Calculated mean nearest-neighbour distance and density for crystals with the fcc structure

Below you will find mean nearest-neighbour distance and density of 7 crystals with the fcc structure. The numbers come from rSCAN calculations run in VASP.

| crystal | mean nearest-neighbour distance (Å) | density (g/cm³) |
|---|---|---|
| Tc | 2.718 | 11.445 |
| Ac | 4.030 | 8.145 |
| Pb | 3.529 | 11.074 |
| Ni | 2.457 | 9.290 |
| Au | 2.917 | 18.645 |
| Co | 2.479 | 9.080 |
| W | 2.844 | 18.768 |

We could not find any clear link between mean nearest-neighbour distance and density in these results. Of all the crystals listed, Ac has the largest mean nearest-neighbour distance (4.030 Å) and Ni the smallest (2.457 Å).